Calculated values of the maximum atomic spin moment and gap between filled and empty levels are presented for 13 point defects in crystals that contain oxygen. The calculations were carried out with the unnamed code at the r2SCAN+rVV10 level. All structures had been optimised with r2SCAN before the present calculations.

| crystal | crystal structure | defect | max. spin moment of an atom (μB) | gap between filled and empty levels (eV) |
|---|---|---|---|---|
| BiFeO3 | R3c | Bi vacancy, cell of 39 atoms | 3.734 | 0.000 |
| Li2CrO4 | Cmcm | 12.5% V | 0.235 | 0.061 |
| NiSbO3 | R3 | Sb-on-Ni antisite (site 1 of 2), cell of 40 atoms | 1.578 | 0.000 |
| CrFeO3 | R-3 | Cd-doped, cell of 40 atoms | 3.778 | 0.000 |
| MnMoO4 | P2/c | Mo vacancy, cell of 23 atoms | 2.856 | 0.000 |
| MgO | wurtzite | 4.17% N | 0.617 | 1.450 |
| BaGeB2O6 | R-3 | Al-doped, cell of 70 atoms | 0.080 | 0.139 |
| Sr2NiTeO6 | I4/m | La-doped, cell of 50 atoms | 1.576 | 0.000 |
| B3BiO6 | C2 | Sn-doped, cell of 40 atoms | 0.086 | 1.225 |
| GeBi2O5 | Cmc2_1 | Bi vacancy, cell of 31 atoms | 0.119 | 0.278 |
| LiSiBO4 | I-4 | Sn-doped, cell of 35 atoms | 0.113 | 0.491 |
| MnCO3 | R-3c | C vacancy, cell of 39 atoms | 4.265 | 0.000 |
| CrPb2O5 | C2/m | Cr-on-Pb antisite (5-fold site), cell of 32 atoms | 2.363 | 0.423 |

In broad terms, the gap between filled and empty levels tends to be smaller where the maximum atomic spin moment is larger. MgO with 4.17% N and Al-doped BaGeB2O6 run counter to this tendency. The maximum atomic spin moment of MgO with 4.17% N (0.617 μB) exceeds that of Al-doped BaGeB2O6 (0.080 μB), whereas the gap between filled and empty levels of MgO with 4.17% N (1.450 eV) is larger than that of Al-doped BaGeB2O6 (0.139 eV).